Calculations with PBEsol in VASP 6.6.1 were carried out for 19 crystals that contain gallium. The table lists the resulting band gap, Young's modulus, Debye temperature and volume per atom.

```
crystal      structure  band gap (eV)  Young's modulus (GPa)  elastic Debye temperature (K)  volume per atom (Å³)
GaIn2Bi2P        I-4m2           0.00                     51                            181                  31.3
Ga4Te2SeS3          Cm           1.82                     46                            227                  25.9
AlGa3BiSb3        Pmm2           0.00                     67                            230                  29.5
Al2GaBi2P         Imm2           0.00                     70                            241                  27.5
SrGa2Cd2        I4/mmm           0.00                     80                            256                  22.8
AlGaIn2SeS3         Pm           1.14                     57                            260                  22.0
GaIn3As3P          R3m           0.00                     76                            263                  26.2
Al2Ga2Sb3As      P-4m2           0.44                     80                            281                  27.5
Ga4Sb2AsP        I-42m           0.00                     92                            300                  24.8
AlGa2InAs4       P-42m           0.43                     93                            310                  24.1
Al3Ga             Cmmm           0.00                     58                            312                  16.4
Ga3As2N           P3m1           0.00                    101                            330                  18.8
Al2GaBAs4        P-42m           0.49                    124                            405                  20.3
Sc3GaC           Pm-3m           0.00                    213                            593                  17.5
Sc3GaN           Pm-3m           0.00                    223                            594                  16.3
Al5GaAsPN4          P3           0.55                    181                            606                  13.7
Cr3GaO           Pm-3m           0.00                    314                            608                  10.8
Al2Ga3InN6          R3           1.98                    252                            621                  11.7
GaAl3N4             Pm           3.45                    292                            808                  10.7
```

A higher Young's modulus mostly went together with a higher Debye temperature. Against the tendency, SrGa2Cd2 shows a higher Young's modulus than Al3Ga (80 GPa vs. 58 GPa), while its Debye temperature is lower (256 K vs. 312 K). Calculations of this kind did not show whether all of these crystals could be synthesised, and some were known only as hypothetical structures.